## Crystals that contain antimony and their calculated density and volume per atom

For 9 crystals that contain antimony we calculated the density and volume per atom with LDA, using CP2K, and the results are collected in the table below. The mean atomic mass needs no calculation, as it follows from the formula alone.

| crystal | structure | mean atomic mass (u) | density (g/cm³) | volume per atom (Å³) |
|---|---|---|---|---|
| AlSbO3 | R3m | 39.35 | 5.981 | 10.93 |
| AlB5Sb2N4 | Cm | 31.72 | 3.912 | 13.46 |
| Al2SbP | R-3m | 51.67 | 4.532 | 18.93 |
| AlGa2SbAs2 | Cm | 73.01 | 5.041 | 24.05 |
| SiSnSbN | P3m1 | 70.64 | 4.871 | 24.08 |
| InSb | I-4m2 | 118.29 | 7.475 | 26.28 |
| MgSb | Pbca | 73.03 | 4.374 | 27.73 |
| In2GeSb2Te7 | P3m1 | 119.92 | 6.739 | 29.55 |
| GaInSb2 | P-4m2 | 107.02 | 5.785 | 30.72 |

Across the table, the volume per atom ranges from 10.93 Å³ for AlSbO3 to 30.72 Å³ for GaInSb2. The volume per atom tends to follow the mean atomic mass, being larger for most crystals whose mean atomic mass is higher. A counterexample is AlSbO3, whose mean atomic mass (39.35 u) is higher than that of AlB5Sb2N4 (31.72 u) but whose volume per atom (10.93 Å³) is smaller than the value for AlB5Sb2N4 (13.46 Å³). For the 4 crystals that contain aluminium, the mean volume per atom comes to 16.84 Å³, and for the rest it comes to 27.67 Å³.